Here you will find 10 titanium-doped crystals with their gap between filled and empty levels and substitution energy, each value calculated using PBE as implemented in GPAW.

| crystal | crystal structure | defect | gap between filled and empty levels (eV) | substitution energy (eV) |
|---|---|---|---|---|
| La2O3 | Ia-3 | Ti-doped, cell of 40 atoms | 0.24 | 2.80 |
| Y2O3 | Ia-3 | Ti-doped, cell of 40 atoms | 0.53 | 2.62 |
| Ta2O5 | Cmmm | Ti-doped, cell of 28 atoms | 0.00 | 1.79 |
| ZrO2 | P4_2/nmc | Ti-doped, cell of 24 atoms | 3.49 | 1.54 |
| TaNbO5 | Pmm2 | Ti-doped, cell of 28 atoms | 0.00 | 1.38 |
| ZrHfSi2S2 | P4mm | Ti-doped, cell of 24 atoms | 0.00 | 0.92 |
| YInN2 | Imm2 | Ti-doped, cell of 32 atoms | 0.00 | 0.90 |
| Al2B3P5 | R3m | Ti-doped, cell of 30 atoms | 0.00 | 0.24 |
| NaCrSe2 | R-3m | Ti-doped, cell of 28 atoms | 0.09 | -1.17 |
| Ba2ZrSnO6 | Fm-3m | Ti-doped, cell of 40 atoms | 2.95 | -4.12 |

A mean gap between filled and empty levels of 2.15 eV is found for the 3 crystals that contain zirconium, against 0.12 eV for the remaining ones. The gap between filled and empty levels does not appear to depend in any clear way on the substitution energy for these crystals.

All defects here carry no charge. Their energies refer to atoms exchanged with the pure elements.